The table below lists the ionisation energy and electron affinity of 8 single layers, all calculated with vdW-DF in SIESTA 5.4.2. Before these calculations, all structures were relaxed with PBE+D3(BJ).

```
crystal  ionisation energy (eV)  electron affinity (eV)
BiSbTe3                    5.14                   4.160
LaBiS2O                    5.18                   4.226
VS2                        5.94                   5.815
GaSe                       5.94                   3.769
Bi2Se3                     6.05                   4.941
Pd3P2S8                    6.32                   4.497
ZrHfS4                     6.39                   5.239
BiI3                       6.53                   3.905
```

No clear relation between ionisation energy and electron affinity appears in this table. With 5.815 eV, VS2 shows the largest electron affinity of the set, whereas GaSe, at 3.769 eV, shows the smallest electron affinity. Averaged over the 4 crystals that contain sulfur, the electron affinity is 4.944 eV. For the remaining crystals the mean is 4.194 eV.